Net spin moment per atom and band gap of single layers that contain chlorine

Below are 16 single layers that contain chlorine. For each, the table gives net spin moment per atom and band gap as calculated with HSE06 in VASP 6.6.1. Relaxation of the structures was done earlier, with PBEsol.

| crystal | net moment per atom (μB) | band gap (eV) |
|---|---|---|
| NiCl2O8 | 0.18 | 5.508 |
| MnCl2 | 1.67 | 4.495 |
| CdNi2Cl6 | 0.44 | 4.310 |
| NiCl2 | 0.67 | 4.126 |
| CoCl2 | 1.00 | 3.890 |
| Cr3InCl4O4 | 0.75 | 3.651 |
| NiBrCl | 0.67 | 3.388 |
| MnICl | 1.67 | 3.044 |
| VCl3 | 0.50 | 2.830 |
| VCrBr3Cl3 | 0.62 | 2.685 |
| VCrBr5Cl | 0.62 | 2.612 |
| FeICl | 1.33 | 0.000 |
| Fe2AsCl | 1.50 | 0.000 |
| Fe2BiCl | 1.50 | 0.000 |
| Fe2PCl | 1.50 | 0.000 |
| CuBrCl | 0.33 | 0.000 |

Split the table by whether the crystals contain iron. The 4 that do have a mean band gap of 0.000 eV. The others average 3.378 eV. No clear trend connects band gap with net spin moment per atom for these crystals.